Using Quantum ESPRESSO with RPBE, the density and volume per atom were calculated for 7 crystals of two elements, and the results are gathered in the table. Only the mean atomic mass is not computed here. It is fixed by the formula of each crystal.

```
crystal              density (g/cm³)  mean atomic mass (u)  volume per atom (Å³)
TaW (Cmmm)                      17.5                   182                17.267
CaPt2 (cubic Laves)             12.2                   143                19.531
IrRu3 (P-6m2)                   14.5                   124                14.153
InRh (CsCl type)                10.3                   109                17.522
WP2 (P6_3/mmc)                   8.0                    82                17.013
Sb2O3 (P-3m1)                    6.5                    58                14.910
AlAs (zinc blende)               3.5                    51                24.020
```

There is a general trend for the mean atomic mass to be higher where the density is higher. Still, there are departures from the trend, such as IrRu3 and CaPt2. Here IrRu3 has the higher density, at 14.5 g/cm³ against 12.2 g/cm³, while its mean atomic mass is lower, at 124 u against 143 u. The heavier atoms of CaPt2 would on their own make it denser than IrRu3. What tips the balance is the space they occupy: 19.531 Å³ per atom for CaPt2, against 14.153 Å³ for IrRu3. With density given by mean atomic mass over volume per atom, that difference accounts for the result.